## Formation energy, maximum atomic spin moment and Fermi velocity calculated for crystals that contain sulfur

Using VASP 6.6.1 with PBE, we computed the formation energy, maximum atomic spin moment and Fermi velocity of 7 crystals that contain sulfur. The results are listed in the table.

| crystal | formation energy (eV/atom) | max. spin moment of an atom (μB) | mean Fermi velocity (×10⁵ m/s) |
|---|---|---|---|
| VCuS2 (P-3m1) | -0.547 | 1.80 | 1.266 |
| TiS (zinc blende) | -0.952 | 0.62 | 2.548 |
| KTiSO (Pmm2) | -1.668 | 0.81 | 1.803 |
| ErS (zinc blende) | -1.766 | 2.32 | 0.462 |
| LiDyS2 (R-3m) | -1.795 | 4.75 | 0.596 |
| ErS (P6_3/mmc) | -1.949 | 2.25 | 0.659 |
| ErS (rock salt) | -2.130 | 2.31 | 0.606 |

When the crystals were compared, those with a higher Fermi velocity mostly had a smaller maximum atomic spin moment. An exception to this was LiDyS2: its Fermi velocity (0.596 ×10⁵ m/s) was higher than that of ErS (zinc blende) (0.462 ×10⁵ m/s), but its maximum atomic spin moment (4.75 μB) was larger than that of ErS (zinc blende) (2.32 μB).